Below you will find 15 point defects in crystals that contain tellurium. Their distance to the site's neighbours and change in volume per atom were calculated with PET-OMat-S+D3(BJ), and UPET was the program used.

| crystal | crystal structure | defect | mean distance to neighbours (Å) | change in volume (%) |
|---|---|---|---|---|
| Sb2TeSeS | P-1 | Br-doped, cell of 30 atoms | 3.0322 | 1.6 |
| BiSbTe3 | R3m | Si-doped, cell of 35 atoms | 3.0108 | -1.3 |
| BiSb3Te6 | P1 | As-doped, cell of 30 atoms | 3.0028 | -1.9 |
| BiTeCl | P6_3mc | Se-doped, cell of 24 atoms | 2.9797 | -1.4 |
| Ga6In2Te3Se5 | P3m1 | 16.7% Sn | 2.9423 | 0.0 |
| Zn4Cd4Te7Se | Pm | 12.5% Al | 2.6558 | 0.5 |
| ZnCdTe2 | R3m | Al-doped, −3% biaxial strain in the (0001) plane, cell of 28 atoms | 2.6254 | 0.8 |
| LaBiTe2O | P4/nmm | As-doped, cell of 30 atoms | 2.5965 | -0.7 |
| In3AgP2Te2 | P-4m2 | Ge-doped, cell of 32 atoms | 2.5449 | -0.8 |
| Ga4Te2SeS | P3m1 | 4.17% Si | 2.5303 | -0.4 |
| Mo4TeSeS6 | P3m1 | Cl-doped, cell of 36 atoms | 2.5082 | 0.3 |
| Mg4Te3S | P3m1 | As-doped, cell of 32 atoms | 2.4940 | -1.2 |
| WMo3TeSe7 | Cm | S-doped, cell of 24 atoms | 2.4100 | -0.7 |
| Zn3Te2Se | I-4m2 | As-doped, cell of 30 atoms | 2.3824 | -1.4 |
| Zn2TeSe | P2 | P-doped, cell of 24 atoms | 2.3270 | -1.2 |

A quick scan shows that the change in volume per atom ranges from -1.9 % for As-doped BiSb3Te6 up to 1.6 % for Br-doped Sb2TeSeS. Within this table, knowing the change in volume per atom of a crystal does not help to predict its distance to the site's neighbours in any clear way. Of the crystals listed, 4 contain bismuth. Their mean change in volume per atom is -1.3 %, while the others have a mean of -0.2 %.